## A table of band gaps for crystals that contain bismuth

Calculated band gaps are given for 7 crystals that contain bismuth, using HSE06@PBE as implemented in GPAW. Geometry relaxation had been carried out with PBE before these calculations. Mean atomic masses follow directly from the chemical formulae and were not computed.

\begin{tabular}{lrrr}
\hline
crystal & structure & mean atomic mass (u) & band gap (eV) \\
\hline
Ba2TaBiSe6 & Fm-3m & 113.84 & 1.4 \\
Ba2TaBiS6 & Fm-3m & 85.70 & 2.1 \\
LaBiS3 & P3m1 & 88.81 & 2.3 \\
AlBiO4 & P3\_121 & 49.99 & 2.8 \\
YAl2BiO6 & R32 & 44.78 & 3.8 \\
Al3BiO6 & R3 & 38.59 & 3.9 \\
Bi2SiO5 & Cmc2\_1 & 65.75 & 4.0 \\
\hline
\end{tabular}

Across the set, band gap spans 1.4 eV (Ba2TaBiSe6) to 4.0 eV (Bi2SiO5). Where the mean atomic mass is higher, the band gap is usually smaller. Compared with YAl2BiO6, Bi2SiO5 has a higher mean atomic mass (65.75 u versus 44.78 u) and yet a larger band gap (4.0 eV versus 3.8 eV). A mean band gap of 3.6 eV is found for the 4 crystals that contain oxygen. The remaining crystals average 1.9 eV.